**Debye temperature, density and effective electron mass of crystals of four elements from calculation**

The table below lists the Debye temperature, density and effective electron mass of 13 crystals of four elements, calculated at the r2SCAN level with VASP 6.6.1.

| crystal | structure | elastic Debye temperature (K) | density (g/cm³) | electron mass (mₑ) |
|---|---|---|---|---|
| ZrTiAl4O10 | Amm2 | 718 | 3.969 | 3.96 |
| Nb2GaInO8 | P2 | 506 | 6.055 | 1.39 |
| Th2SiGeO8 | I-4m2 | 406 | 6.869 | 0.73 |
| Mg2SiGeAs4 | I-4 | 325 | 3.884 | 0.52 |
| Ba2TiSnO6 | P4mm | 536 | 6.526 | 0.52 |
| BaSrHf2O6 | P4/mmm | 508 | 7.969 | 0.48 |
| Cd2SiGeP4 | I-4 | 368 | 4.271 | 0.26 |
| Sr6BiAsN2 | Fm-3m | 311 | 5.047 | 0.25 |
| Al3GaSb2As2 | Cmm2 | 332 | 4.343 | 0.14 |
| AlGa2As2P | Imm2 | 396 | 4.380 | 0.12 |
| In2Ag2TeSe3 | C2 | 169 | 5.702 | 0.06 |
| In3AgP2Te2 | P-4m2 | 213 | 5.397 | 0.05 |
| CdSnAsP | Cc | 261 | 5.202 | 0.03 |

The highest Debye temperature in the table is found for ZrTiAl4O10, at 718 K, and the lowest for In2Ag2TeSe3, at 169 K. The Debye temperature and the effective electron mass tend to increase together, so that crystals whose Debye temperature is higher mostly show a larger effective electron mass. Not all pairs follow the trend. For AlGa2As2P, the Debye temperature is higher than for Mg2SiGeAs4 (396 K against 325 K), while the effective electron mass of AlGa2As2P (0.12 mₑ) is smaller than that of Mg2SiGeAs4 (0.52 mₑ).